# Computed effective electron mass and band gap of selected crystals of space group P3m1 that contain selenium

This table gives the effective electron mass and band gap of 8 crystals of space group P3m1 that contain selenium, as obtained from PBE+D3 calculations carried out in VASP. The geometries entering these calculations come from a prior relaxation with PBE+D3(BJ). The mean atomic mass is given for reference. It depends only on the formula and was not computed.

| crystal | electron mass (mₑ) | band gap (eV) | mean atomic mass (u) |
|---|---|---|---|
| Ga2TeSe | 0.073 | 0.32 | 86.5 |
| GaIn3Se4 | 0.075 | 0.35 | 91.3 |
| In4Se3S | 0.080 | 0.40 | 91.0 |
| Ga4TeSe2S | 0.114 | 0.34 | 74.6 |
| GaInSeS | 0.127 | 0.69 | 73.9 |
| Ga4SeS3 | 0.175 | 1.33 | 56.8 |
| SnSeS | 0.316 | 0.75 | 76.6 |
| Al4Te2SeS | 0.455 | 0.88 | 59.3 |

- In most cases, a larger band gap goes together with a larger effective electron mass.
- The trend does not hold for GaIn3Se4 and Ga4TeSe2S. Although GaIn3Se4 has the larger band gap of the two (0.35 eV against 0.34 eV), its effective electron mass is smaller than that of Ga4TeSe2S (0.075 mₑ against 0.114 mₑ).
- Of all entries, Ga4SeS3 shows the largest band gap, at 1.33 eV, while Ga2TeSe shows the smallest band gap, at 0.32 eV.